Here we look at 10 crystals of space group Cmmm that contain oxygen. Their band gaps, as listed below, are results of calculations with HSE06, performed in the unnamed code. The crystal structures used here had previously been relaxed with PBEsol. We should point out that the mean atomic mass is simply obtained from the formula and was not calculated.

| crystal | mean atomic mass (u) | band gap (eV) |
|---|---|---|
| Ba2CaHf3O9 | 66 | 5.23 |
| Hf3GeO8 | 61 | 4.22 |
| HfTiO4 | 48 | 3.75 |
| Ta2O5 | 63 | 3.64 |
| NbGaO4 | 38 | 3.11 |
| TiGeO4 | 31 | 2.91 |
| NbAsO4 | 39 | 1.06 |
| NbPO4 | 31 | 0.00 |
| V3CrO8 | 28 | 0.00 |
| TaPO4 | 46 | 0.00 |

In most cases, a crystal whose mean atomic mass is higher also has a band gap that is larger. The trend does not hold for TaPO4 and TiGeO4. Although the mean atomic mass of TaPO4 is higher (46 u compared with 31 u), its band gap of 0.00 eV is smaller than the 2.91 eV of TiGeO4. It is useful to divide the table into two groups. For the 3 crystals that contain hafnium, the mean band gap is 4.40 eV. For the other crystals it is 1.53 eV.